### Computed density of states near the Fermi level and work function for films with (110) faces that contain cobalt

All values in the table were calculated with PBEsol in GPAW and give the density of states near the Fermi level and work function of 14 films with (110) faces that contain cobalt.

```
crystal	crystal structure	film	DOS within 0.2 eV of the Fermi level (states/eV per atom)	work function (eV)
Co3Pd(110)	Pmmm	4.1 Å	1.065	5.09
Co2Pd(110)	I4/mmm	5.5 Å	1.092	4.95
Fe2CoRh(110)	Heusler	6.1 Å	0.777	4.93
CoRuSiGe(110)	P4mm	4.4 Å	1.151	4.92
Fe3Co2Ni(110)	P4/mmm	4.0 Å	0.662	4.89
TaCo2Mo(110)	Pmmm	4.3 Å	1.361	4.89
BeCo2Si(110)	Heusler	7.5 Å	0.642	4.86
Al2CoRu(110)	Heusler	6.2 Å	1.099	4.84
Fe3Co2Ni5(110)	–	9 Å, Co at the surface	0.995	4.73
HfCo2Sn(110)	–	9 Å, Sn at the surface	0.729	4.58
Ta3Co2Mo(110)	Fmm2	8.5 Å	1.056	4.44
Fe4Co(110)	I4/m	4.4 Å	1.132	4.18
Fe2Co5(110)	–	9 Å, Fe at the surface	1.058	4.12
HfCo(110)	–	9 Å, Hf at the surface	0.672	3.99
```

TaCo2Mo(110) has the highest density of states near the Fermi level in the table (1.361 states/eV per atom), and BeCo2Si(110) has the lowest density of states near the Fermi level (0.642 states/eV per atom). In this set, the work function does not follow the density of states near the Fermi level in any clear way.